### Table of formation energy, volume per atom and density for crystals of space group Immm

This table covers 8 crystals of space group Immm. Their formation energy, volume per atom and density were calculated with PBEsol using VASP. Only the formula is needed for the mean atomic mass, which is therefore not a result of the calculations.

| crystal | formation energy (eV/atom) | volume per atom (Å³) | density (g/cm³) | mean atomic mass (u) |
|---|---|---|---|---|
| V3MoO8 | -2.3474 | 9.999 | 5.2 | 31 |
| Sc3Ti2N3O4 | -2.3173 | 11.090 | 4.2 | 28 |
| Mg2NiO3 | -2.1131 | 9.119 | 4.7 | 26 |
| HfNb2CN2 | -1.2680 | 10.995 | 10.2 | 67 |
| MgSn2S3 | -0.7438 | 21.930 | 4.5 | 60 |
| Sr2CdPt2 | -0.6958 | 24.216 | 9.3 | 136 |
| Mg2SnTe3 | -0.6254 | 27.771 | 5.5 | 92 |
| Co2NiPd2Si10 | -0.4535 | 13.790 | 5.4 | 45 |

Crystals with a higher mean atomic mass tend to have a higher density as well. MgSn2S3 runs against this tendency: its mean atomic mass of 60 u is higher than that of V3MoO8 (31 u), yet its density, 4.5 g/cm³, is lower than the 5.2 g/cm³ of V3MoO8. That MgSn2S3 is less dense than V3MoO8 while having heavier atoms follows from the volumes. Each atom of MgSn2S3 takes up 21.930 Å³, each atom of V3MoO8 9.999 Å³, and density is the mean atomic mass divided by this volume. Of the crystals listed, HfNb2CN2 has the highest density, 10.2 g/cm³, and Sc3Ti2N3O4 the lowest, 4.2 g/cm³. Averaged over the 3 crystals that contain oxygen, the density is 4.7 g/cm³, against 7.0 g/cm³ for the rest.